The table lists band gap, Poisson's ratio and elastic constant C11 for 9 crystals that contain nitrogen, calculated with PBEsol in VASP 6.6.1.

```
crystal   structure  band gap (eV)  Poisson's ratio  C11 (GPa)
B4PN3         P-43m            1.5            0.147        578
Ti2NbC2N       I4mm            0.0            0.213        567
Hf2NbCN2       P3m1            0.0            0.234        525
YAl4N5         I4/m            2.3            0.228        451
ZnGeN2         R-3m            0.7            0.295        444
HfRuN2       P4/mmm            0.0            0.370        439
YScN2      I4_1/amd            0.0            0.205        369
ScZn2PN4        I-4            2.2            0.323        229
Y3GaN4        P-43m            0.4            0.385        148
```

No clear link between elastic constant C11 and band gap appears in these data. For B4PN3 the elastic constant C11 is 578 GPa and the band gap 1.5 eV, for Ti2NbC2N they are 567 GPa and 0.0 eV. Similar elastic constant C11, clearly different band gap. The band gaps here, from PBEsol, are likely smaller than measured values. Calculations of this kind cannot tell whether each crystal can be made, and some of them exist only on paper.